## Computed density of states near the Fermi level, density, longitudinal speed of sound and mean nearest-neighbour distance of selected elemental crystals

For 9 elemental crystals, the density of states near the Fermi level, density, longitudinal speed of sound and mean nearest-neighbour distance were calculated with rev-vdW-DF2 using VASP, and the results are collected in the table below.

| crystal | structure | DOS within 0.2 eV of the Fermi level (states/eV per atom) | density (g/cm³) | longitudinal speed of sound (km/s) | mean nearest-neighbour distance (Å) |
|---|---|---|---|---|---|
| Ru | fcc | 1.08 | 12.4 | 6.8 | 2.677 |
| Au | fcc | 0.29 | 18.7 | 3.1 | 2.915 |
| Cu | fcc | 0.30 | 9.0 | 4.9 | 2.549 |
| Ag | fcc | 0.27 | 10.4 | 3.7 | 2.897 |
| Ni | fcc | 1.67 | 9.2 | 6.1 | 2.469 |
| Be | hcp | 0.07 | 1.9 | 13.1 | 2.209 |
| Fe | bcc | 0.98 | 8.4 | 6.3 | 2.431 |
| Sn | diamond | 0.09 | 5.5 | 3.5 | 2.862 |
| W | bcc | 0.46 | 19.3 | 5.2 | 2.739 |

The longitudinal speed of sound ranges from 3.1 km/s for Au to 13.1 km/s for Be. There is a general tendency for the longitudinal speed of sound to fall as the mean nearest-neighbour distance rises: a larger mean nearest-neighbour distance mostly goes with a lower longitudinal speed of sound. The trend does not hold everywhere. Compare Ru and Ni, with a mean nearest-neighbour distance of 2.677 Å and 2.469 Å respectively. Although Ru has the larger mean nearest-neighbour distance, its longitudinal speed of sound of 6.8 km/s is higher than the 6.1 km/s found for Ni.